# Mean nearest-neighbour distance and surface energy: results for films that contain manganese

Calculations with SevenNet-l3i5 in SevenNet 0.13.0 gave mean nearest-neighbour distance and surface energy for 9 films that contain manganese, as tabulated below.

\begin{tabular}{lrrrr}
\hline
crystal & crystal structure & film & mean nearest-neighbour distance (Å) & surface energy (J/m²) \\
\hline
VMnN2(11-20) & R-3m & 7.2 Å & 1.96 & 1.5 \\
La2MgMnO6(11-20) & R-3 & 5.5 Å & 2.00 & 0.9 \\
Mn2CoSi(110) & F-43m & 4.0 Å & 2.39 & 2.2 \\
MnCdS2(100) & Pmn2\_1 & 6.1 Å & 2.40 & 0.3 \\
V2Mn(0001) & CdI2 type & 10.4 Å & 2.49 & 3.0 \\
Mn3Ge(0001) & P6\_3/mmc & 8.2 Å & 2.50 & 1.8 \\
Ti2MnCo(110) & P4/mmm & 8.3 Å & 2.52 & 1.8 \\
MnNiSb(110) & half-Heusler & 8.4 Å & 2.55 & 1.2 \\
MnS(001) & rock salt & 5.1 Å & 2.57 & 0.2 \\
\hline
\end{tabular}

Knowing surface energy gives no clear indication of mean nearest-neighbour distance for these crystals. Surface energy is highest for V2Mn(0001) (3.0 J/m²) and lowest for MnS(001) (0.2 J/m²).